We calculate the formation energy and minimum optical phonon frequency of 15 crystals that contain sulfur with optB88-vdW, using CP2K, and collect the results in the table below.

| crystal | structure | formation energy (eV/atom) | min. optical phonon at Γ (cm⁻¹) |
|---|---|---|---|
| PtS2 | CdI2 type | −0.584 | 286.45 |
| Au3AsSeS2 | Cm | −0.010 | −63.48 |
| ZrPtS4 | C2/m | −1.123 | −119.95 |
| WSnS4 | P-6m2 | −0.499 | −25.59 |
| GaInS2 | P-3m1 | −0.698 | 20.04 |
| Sn4PbS5 | I4/mmm | −0.612 | −75.40 |
| GeS | Pnma | −0.488 | 42.27 |
| ReTeS | P6_3mc | −0.051 | 25.54 |
| NbGaSe2S2 | Pm | −0.737 | −68.17 |
| Li2GaInS4 | I-4 | −1.160 | 100.93 |
| GaInS2 | P6_3mc | −0.721 | −84.88 |
| Pt2TeSe2S | P3m1 | −0.351 | 31.13 |
| TaSnS4 | P2/m | −0.880 | −60.54 |
| HfSn3SeS7 | Pm | −0.758 | 14.51 |
| CsBiS2 | R-3m | −0.945 | 42.45 |

The formation energy does not follow the minimum optical phonon frequency in any clear way here. At the top of the range for minimum optical phonon frequency stands PtS2 with 286.45 cm⁻¹. At the bottom stands ZrPtS4 with −119.95 cm⁻¹.

Negative frequencies in the table mark imaginary modes. When one appears, the structure is not stable as given. Calculations of this kind do not show whether all of these crystals can be made, and some of them exist only on paper.